**Effective hole mass and band gap of crystals that contain tellurium**

The table below lists the effective hole mass and band gap of 9 crystals that contain tellurium, calculated with LDA in VASP. Structural relaxation was done beforehand, with rev-vdW-DF2. Unlike the other columns, the mean atomic mass was not calculated. It is fixed by the formula of each crystal. With LDA, calculated band gaps generally come out smaller than those measured.

```
crystal             mean atomic mass (u)  hole mass (mₑ)  band gap (eV)
GeBiSbTe4 (P2_1/m)                   131           0.064            0.3
Ge2Bi3SbTe8 (Pm)                     137           0.076            0.4
GeSnBi4Te8 (C2/m)                    146           0.083            0.3
Ge4Te2SeS (P2_1/m)                    82           0.141            0.3
ScGe2SbTe5 (P3m1)                    106           0.142            0.4
Sc2Ge2Te5 (P-3m1)                     97           0.798            0.6
W3MoTeSe7 (P3m1)                     111           1.449            0.7
WMoTe4 (Cm)                          132           1.489            0.8
MoTeSe (Cm)                          101           1.635            0.6
```

The effective hole mass ranges from 0.064 mₑ for GeBiSbTe4 to 1.635 mₑ for MoTeSe. The effective hole mass and the band gap broadly move together. A crystal with a larger effective hole mass will usually have a larger band gap, though not always. The trend does not hold everywhere. Compare Ge4Te2SeS and Ge2Bi3SbTe8, with an effective hole mass of 0.141 mₑ and 0.076 mₑ respectively. Although Ge4Te2SeS has the larger effective hole mass, its band gap of 0.3 eV is smaller than the 0.4 eV found for Ge2Bi3SbTe8. Of the crystals in the table, 6 contain germanium. Their mean effective hole mass is 0.217 mₑ, whereas that of the rest is 1.524 mₑ.